# Table of surface energy, work function and mean nearest-neighbour distance for films with (010) faces that contain carbon

This entry collects 11 films with (010) faces that contain carbon. For each one I list the surface energy, work function and mean nearest-neighbour distance, calculated in VASP at the PBEsol level.

| crystal | crystal structure | film | surface energy (J/m²) | work function (eV) | mean nearest-neighbour distance (Å) |
|---|---|---|---|---|---|
| Mg3NiC4(010) | Immm | 10.8 Å | 1.280 | 3.860 | 1.7691 |
| Ta2WCN2(010) | Amm2 | 7.3 Å | 3.705 | 4.531 | 2.1277 |
| LiB2C4(010) | Amm2 | 7.9 Å | 3.640 | 5.926 | 1.5542 |
| Hf3Ti2C5(010) | Immm | 4.5 Å | 1.999 | 3.382 | 2.1405 |
| Zr2NbCN2(010) | Imm2 | 6.8 Å | 1.560 | 2.870 | 2.1848 |
| Zr3Hf3SiC2N3(010) | Cm | 10.0 Å | 3.236 | 3.023 | 2.1805 |
| HfTiC(010) | Cmmm | 3.8 Å | 2.732 | 3.803 | 2.1387 |
| Ti2Al2CN(010) | Imm2 | 8.3 Å | 1.304 | 3.828 | 2.0165 |
| Hf4CN(010) | Cmmm | 3.8 Å | 2.339 | 3.731 | 2.1979 |
| Ti2Nb3CN4(010) | Immm | 8.6 Å | 1.540 | 3.142 | 2.1025 |
| Ti5VC6(010) | C2/m | 13.6 Å | 3.822 | 3.721 | 2.0748 |

The mean nearest-neighbour distance runs from 1.5542 Å for LiB2C4(010) up to 2.1979 Å for Hf4CN(010). On the whole the work function falls as the mean nearest-neighbour distance rises, with some exceptions. Compare Hf4CN(010) and Ti2Nb3CN4(010). The mean nearest-neighbour distance of Hf4CN(010) is larger (2.1979 Å against 2.1025 Å), and still its work function is larger (3.731 eV against 3.142 eV). Ta2WCN2(010) and Ti2Al2CN(010) likewise do not fit. I get a larger mean nearest-neighbour distance for Ta2WCN2(010) (2.1277 Å) than for Ti2Al2CN(010) (2.0165 Å), and still the work function of Ta2WCN2(010) (4.531 eV) is larger than that of Ti2Al2CN(010) (3.828 eV). Similar mean nearest-neighbour distance, different work function: Ta2WCN2(010) has 2.1277 Å and 4.531 eV, Ti2Nb3CN4(010) has 2.1025 Å and 3.142 eV.